### Calculated minimum direct gap, volume per atom and density of crystals of space group R3 that contain oxygen

The table lists the minimum direct gap, volume per atom and density of 9 crystals of space group R3 that contain oxygen, as calculated with r2SCAN in VASP.

| crystal | minimum direct gap (eV) | volume per atom (Å³) | density (g/cm³) |
|---|---|---|---|
| Li2TaBiO6 | 2.22 | 11.008 | 7.54 |
| LuYScAlO6 | 5.00 | 12.013 | 5.97 |
| ScAl2InO6 | 4.19 | 9.983 | 5.15 |
| Y3AlO6 | 5.31 | 12.608 | 5.13 |
| CsKPbH6O6 | 2.72 | 12.038 | 4.43 |
| ScAl3O6 | 5.84 | 9.211 | 4.00 |
| CsCdN3O6 | 2.77 | 14.737 | 3.93 |
| CsKSnH6O6 | 4.36 | 11.649 | 3.73 |
| CsKGeH6O6 | 4.67 | 11.102 | 3.46 |

Across the table, the volume per atom shows no clear dependence on the minimum direct gap.